The table below lists the density of states near the Fermi level, distance to the site's neighbours and change in volume per atom of 7 point defects in crystals that contain tungsten, all calculated with PBE in Quantum ESPRESSO.

```
crystal      crystal structure                      defect  DOS within 0.4 eV of the Fermi level (states/eV per atom)  mean distance to neighbours (Å)  change in volume (%)
NbW2Mo3C6                 P3m1                     16.7% B                                                      0.380                            2.354                   1.8
RuWN                    P4/nmm                     12.5% C                                                      0.642                            2.060                   0.7
ReWO6                   P4/mmm  Ta-doped, cell of 32 atoms                                                      0.144                            1.963                   1.0
Cr2WMoN4                  P3m1  Ti-doped, cell of 32 atoms                                                      0.579                            2.188                  -0.3
TiWCN                     P3m1                      25% Ta                                                      0.363                            2.203                   1.1
WMoB4                    P-6m2                       25% V                                                      0.311                            2.264                  -1.2
W3Mo2Si6Ge4               I4mm                      25% As                                                      0.263                            2.762                   0.7
```

Looking at change in volume per atom alone, NbW2Mo3C6 with 16.7% B leads with 1.8 %, and WMoB4 with 25% V trails with -1.2 %. In this table, change in volume per atom and distance to the site's neighbours show no clear relation to each other.